## Results for crystals that contain zinc: volume per atom and density

For this part of the work we calculated the volume per atom and density of 9 crystals that contain zinc, using LDA as implemented in CP2K 2026.2, and the results are collected in the table below. The mean atomic mass depends only on the formula, so it is not an outcome of the calculations.

| crystal | structure | volume per atom (Å³) | mean atomic mass (u) | density (g/cm³) |
|---|---|---|---|---|
| ZnSnAs2 | R3m | 24.24 | 83.48 | 5.72 |
| Zn7Se3S4 | R3m | 20.01 | 58.77 | 4.88 |
| ZnSe2C2 | Pc | 14.79 | 49.47 | 5.55 |
| ZnHg3Te4 | P-43m | 32.15 | 147.19 | 7.60 |
| ZnCdSe2 | R3m | 24.57 | 83.93 | 5.67 |
| ZnHgTeS | P3m1 | 25.80 | 106.41 | 6.85 |
| ZnSnO2 | Pm | 14.36 | 54.02 | 6.25 |
| ZnSnAs2 | I-42d | 24.29 | 83.48 | 5.71 |
| ZnHgSi2B4C2 | Pm | 12.57 | 38.94 | 5.14 |

The table suggests that a larger volume per atom goes, more often than not, with a higher mean atomic mass. Against this trend, ZnSe2C2 combines a larger volume per atom than ZnSnO2 (14.79 Å³ versus 14.36 Å³) with a mean atomic mass that is lower (49.47 u versus 54.02 u). The volume per atom ranges from 12.57 Å³ for ZnHgSi2B4C2 up to 32.15 Å³ for ZnHg3Te4.

As is usual for LDA, the volumes are expected to come out slightly too small, and the densities correspondingly slightly too high.